This table gives calculated values of the maximum atomic spin moment and maximum gap near the Fermi level for 6 point defects in crystals that contain aluminium. All calculations were carried out with PBE in GPAW. Before these calculations, all structures were relaxed using PBEsol.

| crystal | crystal structure | defect | max. spin moment of an atom (μB) | max. gap near the Fermi level (eV) |
|---|---|---|---|---|
| AlFeBi2O6 | R3 | Bi vacancy (site 2 of 2), cell of 39 atoms | 3.643 | 0.38 |
| MnZnAl4Te8 | C2 | Li interstitial, cell of 29 atoms | 3.802 | 0.42 |
| Al4As3P | P-43m | Al-on-P antisite, cell of 64 atoms | 0.183 | 0.49 |
| Al2O3 | R-3c | Ge-doped, cell of 40 atoms | 0.277 | 3.58 |
| YAlO3 | Imma | Zr-doped, cell of 40 atoms | 0.543 | 3.91 |
| Li3Al2GaO6 | C2/m | Li-on-Al antisite, cell of 36 atoms | 0.162 | 5.05 |

- Crystals with a larger maximum atomic spin moment tend to have a smaller maximum gap near the Fermi level, although the trend is not perfect.
- The trend does not hold everywhere. Compare Zr-doped YAlO3 and the Al-on-P antisite in Al4As3P, with a maximum atomic spin moment of 0.543 μB and 0.183 μB respectively. Although Zr-doped YAlO3 has the larger maximum atomic spin moment, its maximum gap near the Fermi level of 3.91 eV is larger than the 0.49 eV found for the Al-on-P antisite in Al4As3P.
- At the top of the range for maximum gap near the Fermi level is the Li-on-Al antisite in Li3Al2GaO6, with 5.05 eV. At the bottom is the Bi vacancy in AlFeBi2O6, with 0.38 eV.